The table lists minimum direct gaps for 14 crystals that contain arsenic, calculated with PBEsol+D3 in GPAW. The calculations start from structures that had previously been relaxed with PBEsol. The mean atomic mass depends only on the formula of a crystal and is therefore not part of the calculated results.

\begin{tabular}{lrr}
\hline
crystal & mean atomic mass (u) & minimum direct gap (eV) \\
\hline
Al2Ga6As7P (P3m1) & 64.2 & 0.67 \\
Al3As2P (Imm2) & 43.6 & 1.46 \\
Al3BAs4 (Amm2) & 48.9 & 0.44 \\
Ga3AsP2 (Imm2) & 57.7 & 1.35 \\
AlGaAsP (Pmc2\_1) & 50.7 & 1.23 \\
AlGa2In3As3P3 (Cm) & 69.0 & 0.22 \\
In4AsP3 (Cm) & 78.4 & 0.29 \\
Ga5As3P2 (Imm2) & 63.5 & 0.99 \\
Ga4As3P (Amm2) & 66.8 & 0.76 \\
Mg4ZnCdAs4 (Pm) & 57.5 & 0.50 \\
AlGaInAs3 (P3m1) & 72.7 & 0.19 \\
GaInAsP (Pm) & 72.6 & 0.29 \\
Ga2AsP (P3m1) & 61.3 & 0.78 \\
Ga3AsP2 (P3m1) & 57.7 & 1.25 \\
\hline
\end{tabular}

Among these crystals, Al3As2P has the largest minimum direct gap, 1.46 eV, and AlGaInAs3 has the smallest, 0.19 eV. There is a general tendency for a higher mean atomic mass to go with a smaller minimum direct gap. The tendency does not hold for Ga5As3P2 and Al3BAs4. Although the mean atomic mass of Ga5As3P2 is higher (63.5 u compared with 48.9 u), its minimum direct gap of 0.99 eV is larger than the 0.44 eV of Al3BAs4. The comparison of Ga2AsP with Mg4ZnCdAs4 also runs against the tendency. The mean atomic mass of Ga2AsP is higher (61.3 u versus 57.5 u), but its minimum direct gap is larger (0.78 eV versus 0.50 eV). Of the crystals in the table, 4 contain indium. Their mean minimum direct gap is 0.25 eV, against 0.94 eV for the others.